The following table gives the calculated density of states near the Fermi level and mean nearest-neighbour distance of 13 crystals of three elements. The calculations were carried out with rSCAN in GPAW. Do not count the mean atomic mass among the results. You can work it out from the formula.

| crystal | structure | mean atomic mass (u) | DOS within 0.2 eV of the Fermi level (states/eV per atom) | mean nearest-neighbour distance (Å) |
|---|---|---|---|---|
| NiReAs | half-Heusler | 107 | 1.09 | 2.431 |
| NiReP | half-Heusler | 92 | 0.90 | 2.370 |
| Ni2SeS | P3m1 | 57 | 0.88 | 2.190 |
| RuMoN2 | P-3m1 | 56 | 0.79 | 2.152 |
| TiSnH6 | Fm-3m | 22 | 0.78 | 1.835 |
| VMoN2 | P-3m1 | 44 | 0.47 | 2.089 |
| Li2AlPt | F-43m | 59 | 0.33 | 2.611 |
| TiMoN2 | P-3m1 | 43 | 0.30 | 2.134 |
| AlMoN2 | P-3m1 | 38 | 0.27 | 2.054 |
| KPtF3 | cubic perovskite | 58 | 0.26 | 2.335 |
| Li4BiH4 | I4/m | 27 | 0.20 | 1.970 |
| Li4RhH4 | I4/m | 15 | 0.13 | 1.809 |
| B3AsN2 | P3m1 | 23 | 0.07 | 1.631 |

The density of states near the Fermi level and the mean atomic mass tend to rise together in this table. A crystal with a higher density of states near the Fermi level will most often have a higher mean atomic mass. A few may break the pattern. Not every pair follows the trend. For TiSnH6 the density of states near the Fermi level is 0.78 states/eV per atom and the mean atomic mass is 22 u. For KPtF3 they are 0.26 states/eV per atom and 58 u. So TiSnH6 has the higher density of states near the Fermi level, but its mean atomic mass is lower. For NiReAs the density of states near the Fermi level is 1.09 states/eV per atom. No crystal in the table goes above that. For B3AsN2 it is 0.07 states/eV per atom, and none goes below. Split the table in two. The 3 crystals that contain nickel have a mean density of states near the Fermi level of 0.96 states/eV per atom. The others have a mean of 0.36 states/eV per atom.